Table of maximum atomic spin moments for crystals that contain tellurium

We ran r2SCAN+rVV10 calculations in VASP for 10 crystals that contain tellurium, and the table gives their maximum atomic spin moments. These calculations start from structures that had already been relaxed with PBEsol. The mean atomic mass is not a result of the calculations. It follows directly from the formula.

```
crystal             max. spin moment of an atom (μB)  mean atomic mass (u)
ErTlTe2 (R-3m)                                  2.84                156.71
EuPbTeSe (R3m)                                  6.55                141.43
PrSbTe (P4/nmm)                                 1.88                130.09
Eu2TeSe (P4/mmm)                                6.53                127.62
Rb2MnTe2 (Ibam)                                 4.34                 96.21
MnZnTe2 (R3m)                                   4.39                 93.88
MnFeTe2 (P-3m1)                                 3.88                 91.50
Ba2CuTeO6 (I4/mmm)                              0.68                 56.18
Sr2FeTeO6 (Fm-3m)                               3.87                 45.47
Li3Fe3TeO8 (R-3m)                               3.84                 29.60
```

No crystal here exceeds the maximum atomic spin moment of EuPbTeSe, which is 6.55 μB, and none falls below that of Ba2CuTeO6, which is 0.68 μB. In this table, the mean atomic mass and the maximum atomic spin moment are not related in any clear way. For PrSbTe and Eu2TeSe the mean atomic mass is almost the same, 130.09 u and 127.62 u, but the maximum atomic spin moments differ clearly, at 1.88 μB and 6.53 μB.